Collected below are 12 films that contain aluminium and their minimum direct gap and ionisation energy, each value the result of a PBE calculation in the unnamed code.

```
crystal           crystal structure    film  minimum direct gap (eV)  ionisation energy (eV)
KAlF4(100)                    I-4m2  18.3 Å                     6.12                    8.88
AlAgSe2(110)                  I-42d  10.7 Å                     1.71                    5.77
ZnAlInO4(11-20)                 R3m   4.9 Å                     1.30                    5.71
MgAlInO4(11-20)                 R3m   8.3 Å                     1.81                    5.70
GaAlP2(11-20)                   R3m   9.7 Å                     1.51                    5.54
Al2Ga2AsP3(010)                  Cm   9.8 Å                     1.29                    5.42
Al6SbAs3P2(010)                  Cm   6.1 Å                     1.15                    5.30
AlInAs2(11-20)                  R3m   6.3 Å                     0.63                    5.16
AlInCu2O4(10-10)              P-3m1   5.4 Å                     1.09                    5.00
TaAlN2O(010)                     Cc   6.1 Å                     1.28                    4.99
Al2BiAs(11-20)                 P3m1  12.8 Å                     0.71                    4.41
Al2TeC(11-20)                   R3m   5.4 Å                     0.23                    4.36
```

As a rule, minimum direct gap and ionisation energy rise together in this table. The tendency has exceptions, among them TaAlN2O(010) and AlInAs2(11-20). Although the minimum direct gap of TaAlN2O(010) is larger, at 1.28 eV against 0.63 eV, its ionisation energy is lower: 4.99 eV against 5.16 eV. KAlF4(100) tops the list for minimum direct gap with 6.12 eV, while Al2TeC(11-20) comes last with 0.23 eV.